### Progress table: minimum direct gaps of crystals of space group R3m that contain oxygen

I have now computed minimum direct gaps for 13 crystals of space group R3m that contain oxygen with LAK, running VASP, and the results are collected in the following table. The crystal structures used here had already been relaxed with PBEsol before I ran these calculations. Mean atomic masses follow from the formulas alone. They are not output of the calculations.

| crystal | minimum direct gap (eV) | mean atomic mass (u) |
|---|---|---|
| Ca3SbPO8 | 4.04 | 30.84 |
| ScAlMgO4 | 5.37 | 22.89 |
| InGaZnO4 | 1.95 | 44.85 |
| BaTiO3 | 3.25 | 46.64 |
| Ca3BiPO8 | 2.15 | 37.55 |
| MgGaInO4 | 3.12 | 38.98 |
| CaTi2PbO6 | 3.05 | 43.90 |
| MgScGaO4 | 4.21 | 29.00 |
| Ca3AsPO8 | 5.42 | 27.24 |
| GeSnCO | 2.13 | 54.84 |
| ZrTiGe2O6 | 2.93 | 38.03 |
| Zn3Cd2O5 | 0.54 | 50.10 |
| Ca2Zn3O5 | 1.88 | 35.63 |

Of the crystals in the table, Ca3AsPO8 has the largest minimum direct gap (5.42 eV) and Zn3Cd2O5 the smallest minimum direct gap (0.54 eV). On the whole, a lower mean atomic mass is mostly found in the crystals whose minimum direct gap is larger. The trend does not hold for BaTiO3 and Ca2Zn3O5. Although the minimum direct gap of BaTiO3 is larger (3.25 eV compared with 1.88 eV), its mean atomic mass of 46.64 u is higher than the 35.63 u of Ca2Zn3O5. The minimum direct gap of Ca3BiPO8, 2.15 eV, is close to that of GeSnCO, 2.13 eV. The mean atomic mass is not, since I get 37.55 u and 54.84 u.